### Table: minimum direct gap, density, lattice parameter b and mean nearest-neighbour distance for crystals of space group C222 that contain oxygen

Here we have 8 crystals of space group C222 that contain oxygen. For each one the table gives the minimum direct gap, density, lattice parameter b and mean nearest-neighbour distance. These are calculated values, from r2SCAN runs in the unnamed plane-wave code.

```
crystal,minimum direct gap (eV),density (g/cm³),b (Å),mean nearest-neighbour distance (Å)
Zr3HfO8,4.625,5.627,10.658,2.067
ZrHfTi2O8,2.623,5.341,10.125,1.982
Si3Sn9O16,1.556,5.810,11.979,1.913
Zr2TiO6,4.804,2.586,10.304,1.875
Si2SnO6,4.004,3.101,9.539,1.645
Sn2CO6,2.400,3.893,9.018,1.622
Ge2CO6,4.265,3.594,8.482,1.534
Si2CO6,6.830,2.635,8.099,1.475
```

There is a trend here. As the mean nearest-neighbour distance goes up, the lattice parameter b tends to go up too. Expect some exceptions. Here is a case that breaks the rule. Zr3HfO8 has a mean nearest-neighbour distance of 2.067 Å, Si3Sn9O16 one of 1.913 Å. So the mean nearest-neighbour distance is larger for Zr3HfO8. Its lattice parameter b is 10.658 Å, though, and that is smaller than 11.979 Å for Si3Sn9O16.